Band gap, electron affinity and ionisation energy in a set of films with (100) faces

For this report, the band gap, electron affinity and ionisation energy of 10 films with (100) faces were calculated with PBE using VASP 6.6.1, and the results are collected in the following table. The crystal structures used here had already been relaxed with LDA before these calculations were carried out.

```
crystal           crystal structure                   film  band gap (eV)  electron affinity (eV)  ionisation energy (eV)
Ga3AsP2(100)                  I-4m2                  5.8 Å          0.170                     5.0                     5.1
Ge(100)                      I4/mmm       10.3 Å, H-capped          0.716                     3.8                     4.5
Li2Bi2Se3S(100)                Imm2                 14.0 Å          0.770                     4.0                     4.8
Cs2TiIBrCl4(100)               I4mm                 14.8 Å          1.291                     4.8                     6.1
ZnO(100)                   P4_2/mnm                  5.6 Å          1.425                     3.8                     5.2
ZnHg4Te5(100)                  Imm2                  4.5 Å          1.501                     3.4                     4.9
Ga2S3(100)                     Imm2                 12.6 Å          1.968                     4.0                     6.0
Li2LuCl5(100)                  I4/m                  8.1 Å          3.656                     3.8                     7.5
HfTiO4(100)                   I-4m2                  3.9 Å          3.771                     3.4                     7.1
RbGaF4(100)                       –  7 Å, F at the surface          5.548                     3.0                     8.5
```

There is a tendency in the table for a higher ionisation energy to go together with a larger band gap, even if not every crystal fits it. When Ga3AsP2(100) and Li2Bi2Se3S(100) are compared, the tendency is reversed: Ga3AsP2(100) has the higher ionisation energy, 5.1 eV against 4.8 eV, yet its band gap is smaller, 0.170 eV against 0.770 eV. Likewise, when Cs2TiIBrCl4(100) is compared with ZnHg4Te5(100), the ionisation energy is higher for Cs2TiIBrCl4(100) (6.1 eV rather than 4.9 eV), and yet its band gap is smaller (1.291 eV rather than 1.501 eV). The two ends of the range of band gap are RbGaF4(100), with the largest band gap of 5.548 eV, and Ga3AsP2(100), with the smallest band gap of 0.170 eV.